## Computed estimated Vickers hardness, volume per atom and band gap for a set of crystals of space group Cm

Using PBEsol as implemented in the unnamed code, we computed the estimated Vickers hardness, volume per atom and band gap of 6 crystals of space group Cm, and the table shows them side by side.

| crystal | estimated Vickers hardness (GPa) | volume per atom (Å³) | band gap (eV) |
|---|---|---|---|
| AlGaInSb3 | 4 | 30.629 | 0.27 |
| AlIn2AsP2 | 5 | 24.399 | 0.88 |
| GaIn2AsP2 | 5 | 24.360 | 0.38 |
| In2BAsP2 | 6 | 20.641 | 0.00 |
| Si2GeSn3N8 | 18 | 11.003 | 1.13 |
| SiGe2Sn3N8 | 18 | 11.302 | 0.67 |

Splitting the table helps: the 3 entries that contain phosphorus average 5 GPa in estimated Vickers hardness, the remaining ones 13 GPa. Where the estimated Vickers hardness is higher, the volume per atom is usually smaller.